I ran PET-OMAD-S calculations in UPET on 13 crystals that contain arsenic, and the table below collects their formation energy, Poisson's ratio and Debye temperature. The column for mean atomic mass is derived from each formula, not computed.

| crystal | formation energy (eV/atom) | Poisson's ratio | mean atomic mass (u) | elastic Debye temperature (K) |
|---|---|---|---|---|
| Ta5SbAs3 (Cm) | -0.470 | 0.26 | 139.03 | 293.6 |
| HfMoAs2 (Imm2) | -0.662 | 0.27 | 106.07 | 371.9 |
| Al4Bi2SbAs (P-42m) | -0.048 | 0.28 | 90.32 | 236.1 |
| In2AsP (Imma) | -0.031 | 0.30 | 83.88 | 262.9 |
| Ga5SbAs4 (Imm2) | -0.263 | 0.25 | 77.01 | 298.2 |
| AlIn5As3P3 (Pm) | -0.236 | 0.30 | 76.56 | 272.8 |
| Al2Ga5Sb3As4 (R3m) | -0.217 | 0.26 | 76.25 | 285.1 |
| Al2In2SbAs2P (Amm2) | -0.231 | 0.29 | 73.27 | 273.8 |
| AlIn5As2N4 (Cm) | -0.065 | 0.31 | 67.25 | 323.7 |
| GaB2SbAs2 (I-4m2) | 0.130 | 0.24 | 60.49 | 411.6 |
| Ga6AsP5 (Cm) | -0.384 | 0.26 | 54.01 | 383.2 |
| Al4Ga3As2P5 (R3m) | -0.466 | 0.27 | 44.42 | 414.8 |
| Al2AsP (Pmmm) | -0.297 | 0.30 | 39.96 | 426.0 |

Crystals with a higher mean atomic mass mostly have a lower Debye temperature, though not in every case. I note an exception in HfMoAs2 and Al2In2SbAs2P. The mean atomic mass is 106.07 u for HfMoAs2 and 73.27 u for Al2In2SbAs2P, and the Debye temperature is 371.9 K and 273.8 K, so the Debye temperature of HfMoAs2 is higher. Al2AsP has the highest Debye temperature here (426.0 K), while Al4Bi2SbAs has the lowest (236.1 K).